## Table of point defects in crystals that contain lithium with change in volume per atom and distance to the site's neighbours

This table covers 11 point defects in crystals that contain lithium. For each crystal it gives the change in volume per atom and distance to the site's neighbours. The values come from calculations with PBE in GPAW.

```
crystal    crystal structure                                           defect  change in volume (%)  mean distance to neighbours (Å)
Li                       hcp                       Ga-doped, cell of 36 atoms                  −3.0                           2.9269
LiH                rock salt                                         12.5% Ni                  −5.2                           1.7747
Li3P                P6_3/mmc                       Si-doped, cell of 24 atoms                   2.2                           2.6747
LiAuSn              P6_3/mmc                                         8.33% Cd                   0.8                           3.1048
Li3As                 P6/mmm                       Hg-doped, cell of 32 atoms                   0.0                           2.7253
LiInSn          half-Heusler                       Pb-doped, cell of 24 atoms                   2.2                           3.0412
NaLi2AgS2              P-4m2                       Zn-doped, cell of 24 atoms                   1.5                           2.6985
Li6NiCl8               Fm-3m                                         16.7% Zn                  17.6                           2.6783
RbLi2H3                P-3m1                       Cd-doped, cell of 24 atoms                   7.3                           2.3355
CaLiCu4                 Cmmm  25% Zr, +0.5% biaxial strain in the (100) plane                  −1.2                           3.1461
Li3Ag5                  P3m1                                           20% Zn                  −1.9                           2.8567
```

The largest change in volume per atom in the table belongs to Li6NiCl8 with 16.7% Zn, at 17.6 %. The smallest belongs to LiH with 12.5% Ni, at −5.2 %. The distance to the site's neighbours does not tell us much about the change in volume per atom here.